For 8 crystals that contain cadmium, I ran r2SCAN calculations in VASP and collected the Debye temperature, longitudinal speed of sound, elastic constant C11 and density in the table below.

| crystal | elastic Debye temperature (K) | longitudinal speed of sound (km/s) | C11 (GPa) | density (g/cm³) |
|---|---|---|---|---|
| CdTe (zinc blende) | 160.9 | 3.2 | 51.71 | 5.7 |
| HgCdSe2 (P4/mmm) | 202.6 | 3.5 | 102.61 | 8.4 |
| AlCdCuHgSe4 (I-4) | 215.8 | 3.9 | 78.17 | 5.9 |
| CdPt3 (Cu3Au type) | 238.1 | 4.0 | 261.98 | 18.0 |
| MgCdSe2 (R3m) | 213.3 | 4.1 | 78.11 | 4.4 |
| CdSe (rock salt) | 255.0 | 4.1 | 119.82 | 6.9 |
| Cd3Mo (Cu3Au type) | 299.1 | 4.4 | 166.32 | 9.6 |
| CdCoO2 (P4/mmm) | 428.2 | 5.8 | 281.32 | 7.3 |

There is a tendency for the density to be higher where the elastic constant C11 is higher. CdCoO2 has a higher elastic constant C11 than Cd3Mo (281.32 GPa vs. 166.32 GPa), yet the density of CdCoO2 is lower: 7.3 g/cm³ vs. 9.6 g/cm³. CdPt3 has the highest density in the table at 18.0 g/cm³, and MgCdSe2 the lowest density at 4.4 g/cm³.